# Band gaps across crystals of space group Pmm2, as calculated

SIESTA calculations at the vdW-DF-cx level supplied the band gaps of the 8 crystals of space group Pmm2 collected here. The atomic positions and cell shapes were taken from rev-vdW-DF2 relaxations done beforehand. Mean atomic masses are fixed by the formula alone and are not outputs of the calculations.

| crystal | mean atomic mass (u) | band gap (eV) |
|---|---|---|
| SiSnPbC | 91.50 | 0.00 |
| Al3B5N8 | 15.44 | 2.76 |
| GaB3Sb2N2 | 46.71 | 0.00 |
| In3B5N8 | 31.91 | 0.40 |
| GaB3P2N2 | 24.01 | 0.39 |
| GaB3As2N2 | 35.00 | 0.18 |
| Sc3B5N8 | 18.81 | 0.31 |
| B5Sb3N8 | 33.21 | 0.00 |

Replacing one element, step by step, by the one below it in the same group lowers the band gap throughout: GaB3P2N2 0.39 eV, GaB3As2N2 0.18 eV, GaB3Sb2N2 0.00 eV. Crystals with a higher mean atomic mass tend to have a smaller band gap. The rule does not hold for every pair. In3B5N8 has a higher mean atomic mass than Sc3B5N8 (31.91 u against 18.81 u), yet a larger band gap (0.40 eV against 0.31 eV).